Films that contain cadmium: band gap, electron affinity and ionisation energy

This table gives calculated band gap, electron affinity and ionisation energy for 7 films that contain cadmium. The calculations used PBE and were run in GPAW. Before the calculations, each structure was relaxed with PBEsol.

```
crystal	crystal structure	film	band gap (eV)	electron affinity (eV)	ionisation energy (eV)
CaCd2Sb2(0001)	–	8 Å, Cd at the surface	0.7	3.4	4.085
ZnCdO2(11-20)	–	8 Å, Cd at the surface	0.8	4.9	5.730
Cd4Se3S(10-10)	–	15 Å, S at the surface	1.1	4.6	5.777
CdS(110)	zinc blende	14.4 Å	1.5	4.5	5.959
Zn2CdHgS4(11-20)	P3m1	7.9 Å	1.8	4.1	5.975
Cd2As2O7(110)	C2/m	10.9 Å	1.9	5.2	7.092
CdZnS2(11-20)	P3m1	7.9 Å	2.2	3.9	6.122
```

- The band gap mostly goes up with the ionisation energy.
- Compare Cd2As2O7(110) and CdZnS2(11-20). The ionisation energy is 7.092 eV for Cd2As2O7(110) and 6.122 eV for CdZnS2(11-20), so Cd2As2O7(110) has the higher ionisation energy. Still, its band gap of 1.9 eV is smaller than the 2.2 eV of CdZnS2(11-20).
- The 4 crystals that contain sulfur have a mean band gap of 1.7 eV, the rest one of 1.1 eV.
- The band gap is largest for CdZnS2(11-20) (2.2 eV) and smallest for CaCd2Sb2(0001) (0.7 eV).